### Table of band gap, ionisation energy and electron affinity for films that contain lead

Below you find the band gap, ionisation energy and electron affinity for 8 films that contain lead. The numbers are calculated values. We used PW91 in VASP. Before these calculations, the structures had been relaxed with PBE.

| crystal | crystal structure | film | band gap (eV) | ionisation energy (eV) | electron affinity (eV) |
|---|---|---|---|---|---|
| Pb4SeS3(10-10) | R-3m | 6.2 Å | 0.30 | 4.65 | 4.4 |
| Pb3TeSe2(010) | C2/m | 20.2 Å | 0.39 | 4.70 | 4.3 |
| Pb3SeS2(100) | C2/m | 19.3 Å | 0.45 | 4.54 | 4.1 |
| Pb5Te2Se3(100) | C2/m | 19.4 Å | 0.55 | 4.72 | 4.2 |
| PbS(10-10) | P6_3mc | 3.6 Å | 0.83 | 4.28 | 3.5 |
| SnPb2Se2S(11-20) | P3m1 | 8.6 Å | 1.00 | 4.54 | 3.5 |
| SnPb2SeS2(11-20) | P3m1 | 8.5 Å | 1.10 | 4.47 | 3.4 |
| CsPbBr3(010) | Pnma | 9.3 Å | 3.28 | 6.05 | 2.8 |

There is no clear link between the electron affinity and the ionisation energy here. CsPbBr3(010) has the highest ionisation energy in the table, at 6.05 eV. PbS(10-10) has the lowest ionisation energy, at 4.28 eV. The mean ionisation energy is 4.50 eV for the 5 crystals that contain sulfur. It is 5.16 eV for all the others.